The numbers in this table are calculated, not measured: defect formation energy and outward shift of the neighbours for 9 point defects in crystals that contain arsenic, from PET-MAD-S 1.6 runs in UPET.

| crystal | crystal structure | defect | defect formation energy (eV) | mean outward shift of neighbours (Å) |
|---|---|---|---|---|
| In2SbAs | P-4m2 | Sb-on-As antisite, cell of 32 atoms | 0.314 | 0.12 |
| AlGa3As2P2 | R3m | As-on-P antisite (site 2 of 2), cell of 32 atoms | 0.152 | 0.05 |
| BAs | zinc blende | As-on-B antisite, cell of 54 atoms | 2.254 | 0.27 |
| GaB2As3 | P3m1 | B-on-As antisite (site 5 of 6), cell of 36 atoms | 2.686 | −0.30 |
| Al4GaSb2As3 | Imm2 | As-on-Al antisite (next to 2 As and 2 Sb), cell of 30 atoms | 1.931 | 0.09 |
| Ga3SbAsP | P3m1 | As-on-Ga antisite (next to 3 P and 1 Sb), cell of 24 atoms | 2.090 | 0.09 |
| GaInSbAs | Pm | Sb vacancy (next to 1 Ga and 3 In), cell of 31 atoms | 1.648 | −0.29 |
| BaRu2As2 | I4/mmm | Ru vacancy, cell of 24 atoms | 1.048 | −0.07 |
| AuSnAs | C2 | Sn-on-As antisite, cell of 36 atoms | 0.303 | 0.13 |

The As-on-B antisite in BAs comes out with the largest outward shift of the neighbours, 0.27 Å. The smallest outward shift of the neighbours belongs to the B-on-As antisite in GaB2As3, at −0.30 Å. There is no obvious pattern linking defect formation energy to outward shift of the neighbours among these crystals. Mean outward shift of the neighbours: −0.07 Å for the 5 crystals that contain gallium, 0.11 Å for all others. The defect energies listed are for neutral defects, with the pure elements as the source and sink of atoms.